## Young's modulus, formation energy and transverse speed of sound for a set of crystals that contain lead

For 9 crystals that contain lead, the Young's modulus, formation energy and transverse speed of sound were calculated in MACE at the MACE-MPA-0+D3(BJ) level and are listed below.

```
crystal,structure,Young's modulus (GPa),formation energy (eV/atom),transverse speed of sound (km/s)
Ca2ZrPbO6,P4/mmm,170.99,-2.49,3.5
Sr2ZrPbO6,P4/mmm,184.09,-2.65,3.4
Ba2ZrPbO6,P4/mmm,179.94,-2.70,3.2
PbZrO3,cubic perovskite,198.79,-2.59,3.1
SrZr2PbO6,Pmm2,148.48,-3.04,3.0
Pb4BiSb3O14,R-3m,149.81,-1.19,2.6
La2SnPbO6,R-3,95.77,-2.60,2.3
Cs2Pb2Br3Cl3,Fmmm,25.17,-1.64,1.5
ZrPbBi2O6,R3,49.93,-1.98,1.5
```

- Transverse speed of sound and Young's modulus tend to rise together here, with some exceptions.
- One exception: Ca2ZrPbO6 has the higher transverse speed of sound (3.5 km/s against 3.1 km/s for PbZrO3), yet its Young's modulus (170.99 GPa) is lower than that of PbZrO3 (198.79 GPa).
- Of all entries, PbZrO3 has the highest Young's modulus at 198.79 GPa, while Cs2Pb2Br3Cl3 has the lowest at 25.17 GPa.
- Averaged over the 6 crystals that contain zirconium, the Young's modulus is 155.37 GPa, against 90.25 GPa for the rest.